### Computed densities of some crystals that contain copper

Here we compare 13 crystals that contain copper by their densities. The values are not measured but calculated, with PBEsol in the unnamed plane-wave code. The mean atomic mass follows from the formula of each crystal and is not among the calculated results.

| crystal | density (g/cm³) | mean atomic mass (u) |
|---|---|---|
| In2CuAgPd4 (Pm) | 10.99 | 103.3 |
| CuAu2Sb2 (I4/mmm) | 10.95 | 140.2 |
| ZnCu6Bi (P-6m2) | 9.99 | 82.0 |
| Ni4CuAgSb2 (Pm) | 9.77 | 81.2 |
| AlCuPd2 (Pmmm) | 9.34 | 75.8 |
| CuPbTe2 (P4/mmm) | 8.11 | 131.5 |
| YCu5 (P6/mmm) | 7.88 | 67.8 |
| Ti2Al5Cu2Rh5 (P4mm) | 7.71 | 62.3 |
| Al5CuRuW (P4/mmm) | 7.16 | 60.4 |
| Sr3Cu2PbO6 (Cm) | 6.69 | 57.8 |
| GaCuSe2 (R-3m) | 5.41 | 72.8 |
| Cu3AsSe2S2 (Cmm2) | 5.22 | 61.0 |
| BeCuS2 (P-4m2) | 3.69 | 34.2 |

- No crystal in the table exceeds In2CuAgPd4 in density, which reaches 10.99 g/cm³ there, and none falls below BeCuS2, at 3.69 g/cm³.
- As a rule, though not always, the crystals whose mean atomic mass is higher are also those whose density is higher.
- Compare CuPbTe2 with ZnCu6Bi. The mean atomic mass of CuPbTe2 is 131.5 u, that of ZnCu6Bi 82.0 u, and yet the density of CuPbTe2 (8.11 g/cm³) is lower than that of ZnCu6Bi (9.99 g/cm³).
- The heavier atoms of CuPbTe2 would by themselves make it denser than ZnCu6Bi. They occupy more space, however, at 26.936 Å³ per atom against 13.618 Å³, and this is what makes CuPbTe2 the less dense crystal, because density is the mean atomic mass divided by the volume per atom.
- Another counter-example is provided by GaCuSe2 and Ti2Al5Cu2Rh5. Of the two, GaCuSe2 has the higher mean atomic mass (72.8 u against 62.3 u), but its density (5.41 g/cm³) is lower than that of Ti2Al5Cu2Rh5 (7.71 g/cm³).
- Although the atoms of GaCuSe2 are heavier on average than those of Ti2Al5Cu2Rh5, GaCuSe2 has the lower density. The reason is its larger volume per atom, 22.365 Å³ compared with 13.425 Å³, since density equals mean atomic mass over volume per atom.